All values below come from PBEsol calculations in VASP and give the defect formation energy and outward shift of the neighbours of 15 point defects in crystals that contain hafnium.

```
crystal	crystal structure	defect	defect formation energy (eV)	mean outward shift of neighbours (Å)
HfTiO4	I-4m2	O vacancy (next to 1 Hf and 2 Ti), cell of 29 atoms	5.39	0.17
HfTi3C2N2	P4/mmm	Ti vacancy (next to 2 C and 4 N), cell of 31 atoms	5.35	0.11
ZrHf4C5	R-3m	C vacancy (site 2 of 3), cell of 29 atoms	1.03	0.10
ZrHf2C3	P-3m1	Zr vacancy, cell of 23 atoms	9.65	0.09
Zr3Hf3CN5	P2/m	Zr vacancy (next to 6 N), cell of 23 atoms	3.18	0.08
Hf2NbC3	I4/mmm	Hf vacancy, cell of 29 atoms	8.03	0.07
Hf3TiC4	Pmmm	Hf vacancy (site 2 of 2), cell of 31 atoms	9.50	0.06
HfPtSi	Pnma	Pt-on-Si antisite, cell of 24 atoms	1.48	0.04
HfMoN2	P-6	Mo vacancy (3-fold site), cell of 35 atoms	3.96	0.04
HfTiAl4O10	Amm2	O vacancy (next to 3 Al and 1 Ti), cell of 47 atoms	6.49	0.00
Hf6Ga2Fe	P-62m	Ga-on-Hf antisite (13-fold site), cell of 27 atoms	0.48	0.00
Hf2Si2PI	P4mm	Si vacancy, cell of 23 atoms	2.36	-0.01
ZrHfCN	R-3m	C-on-N antisite (next to 6 Hf), cell of 32 atoms	1.92	-0.01
HfCoNiSi2	I-4m2	Ni-on-Si antisite, cell of 25 atoms	1.44	-0.01
Zr2HfTiO8	Pm	O vacancy (site 6 of 8), cell of 23 atoms	5.41	-0.03
```

No clear trend links outward shift of the neighbours to defect formation energy in this table. Of all entries, the Zr vacancy in ZrHf2C3 has the highest defect formation energy, 9.65 eV, and the Ga-on-Hf antisite in Hf6Ga2Fe the lowest, 0.48 eV. Averaged over the 3 crystals that contain silicon, the defect formation energy is 1.76 eV. The others average 5.03 eV.